Formation energy, lattice parameter a and lattice parameter b calculated for crystals of space group P2/m that contain phosphorus

Listed below are the formation energy, lattice parameter a and lattice parameter b of 6 crystals of space group P2/m that contain phosphorus. The values were calculated with SevenNet at the SevenNet-l3i5 level.

| crystal | formation energy (eV/atom) | a (Å) | b (Å) |
|---|---|---|---|
| Rb2Cd8As3P3 | -0.223 | 7.8055 | 4.52 |
| TaAsP | -0.543 | 7.7094 | 3.37 |
| Rb2Cd8AsP5 | -0.213 | 7.6963 | 4.44 |
| Ta6P5C | -0.675 | 6.1711 | 3.41 |
| Nb6P5C | -0.765 | 6.1639 | 3.45 |
| Ti6P5C | -1.130 | 6.0237 | 3.37 |

With 7.8055 Å, the lattice parameter a of Rb2Cd8As3P3 is the largest in the set. The smallest lattice parameter a, 6.0237 Å, is calculated for Ti6P5C. In most cases, the lattice parameter a is larger where the formation energy is higher. An exception is provided by Rb2Cd8AsP5 and Rb2Cd8As3P3: Rb2Cd8AsP5 has the higher formation energy (-0.213 eV/atom against -0.223 eV/atom), yet its lattice parameter a is smaller (7.6963 Å against 7.8055 Å). The 3 crystals that contain carbon show a mean lattice parameter a of 6.1196 Å, compared with 7.7371 Å for the remaining ones.